For 7 crystals of three elements, the table gives the degree of spin polarisation near the Fermi level and maximum atomic spin moment. The calculations used SCAN as implemented in VASP. The crystal structures had been relaxed beforehand with r2SCAN. The mean atomic mass follows directly from the formula and was not calculated.

| crystal | structure | mean atomic mass (u) | degree of spin polarisation (%) | max. spin moment of an atom (μB) |
|---|---|---|---|---|
| CaCo2As2 | I4/mmm | 62 | 18.05 | 0.8 |
| VPt4Ge | P-6m2 | 151 | 41.54 | 1.5 |
| Cs2MoBr6 | Fm-3m | 93 | 100.00 | 1.8 |
| LiFeSb | P4/nmm | 62 | 30.08 | 2.9 |
| MnFeP | P-62m | 47 | 11.57 | 3.2 |
| MnFeSb | P-62m | 78 | 17.36 | 3.7 |
| MnCu2Sn | Cmcm | 75 | 35.45 | 3.9 |

At 100.00 %, the degree of spin polarisation near the Fermi level of Cs2MoBr6 is the highest in the set. The degree of spin polarisation near the Fermi level of MnFeP is the lowest, at 11.57 %. Where the mean atomic mass is higher, the degree of spin polarisation near the Fermi level is usually higher too. MnFeSb and LiFeSb go against this tendency. The mean atomic mass of MnFeSb is higher (78 u against 62 u), yet its degree of spin polarisation near the Fermi level is lower (17.36 % against 30.08 %). The 3 crystals that contain iron have a mean degree of spin polarisation near the Fermi level of 19.67 %. The others have a mean of 48.76 %.